# Mean nearest-neighbour distance and density for crystals that contain erbium

Listed here are 9 crystals that contain erbium with their mean nearest-neighbour distance and density. All values were calculated with CHGNet 0.3.0 in the chgnet package.

```
crystal	mean nearest-neighbour distance (Å)	density (g/cm³)
Er2Si2O7 (C2/m)	1.75	5.8
ErAs (rock salt)	2.89	8.4
ErIn5Rh (P4/mmm)	2.91	8.6
ErZn (CsCl type)	3.06	8.7
ErNi2Si2 (I4/mmm)	2.44	7.7
GdErV2O8 (I-4m2)	1.84	5.5
ErSi2 (P6/mmm)	2.59	6.6
ErP (rock salt)	2.81	7.5
ErAuSn (half-Heusler)	2.90	10.6
```

The density ranges from 5.5 g/cm³ for GdErV2O8 to 10.6 g/cm³ for ErAuSn. There is a tendency for the density to be higher where the mean nearest-neighbour distance is larger. This does not hold for ErIn5Rh and ErAuSn. The mean nearest-neighbour distance of ErIn5Rh is larger (2.91 Å against 2.90 Å), while its density is lower (8.6 g/cm³ against 10.6 g/cm³).